# Calculated reflectance at 589 nm and onset of strong absorption of crystals that contain zirconium

Calculations with r2SCAN (shifted to the evGW0@r2SCAN gap) in VASP gave the reflectance at 589 nm and onset of strong absorption of 6 crystals that contain zirconium, which are collected in the table below.

```
crystal,structure,reflectance at 589 nm (%),onset of absorption above 10 per μm (eV)
ZrGe2SnO6,P4/mmm,23.6,3.1
PbZrO3,cubic perovskite,19.3,3.8
ZrSnPb2O6,P4/mmm,17.6,4.3
Ba2ZrHfO6,P4/mmm,11.3,6.1
SrCaZr2O6,P4/mmm,10.4,6.4
Sr2ZrSnO6,P4/mmm,9.6,6.5
```

When the crystals were arranged by reflectance at 589 nm, they stood in reverse order of onset of strong absorption, with no exceptions.